**Computed densities of states near the Fermi level for crystals of two elements**

We calculated the densities of states near the Fermi level of 10 crystals of two elements with PBE, running the calculations in SIESTA. The table gathers the results. The structures used here were relaxed beforehand with PBEsol, another method. Unlike the other values, the mean atomic mass is simply worked out from the formula of each crystal.

\begin{tabular}{lrrr}
\hline
crystal & structure & mean atomic mass (u) & DOS within 0.2 eV of the Fermi level (states/eV per atom) \\
\hline
GeP3 & R-3m & 41.4 & 0.21 \\
Ni2Si & P6\_3/mmc & 48.5 & 0.56 \\
HfAl3 & Cu3Au type & 64.9 & 0.44 \\
MnPd & P4/mmm & 80.7 & 0.38 \\
Rh3Mo7 & P3m1 & 98.0 & 1.07 \\
Cu5Au2 & C2/m & 101.7 & 0.28 \\
TaGe2 & Fddd & 108.7 & 0.39 \\
CdAg3 & P6\_3/mmc & 109.0 & 0.22 \\
La2Sb & I4/mmm & 133.2 & 1.32 \\
GaAu & Pnma & 133.3 & 0.23 \\
\hline
\end{tabular}

Knowing the density of states near the Fermi level of a crystal in this table tells you little about its mean atomic mass. The highest density of states near the Fermi level belongs to La2Sb (1.32 states/eV per atom), the lowest to GeP3 (0.21 states/eV per atom).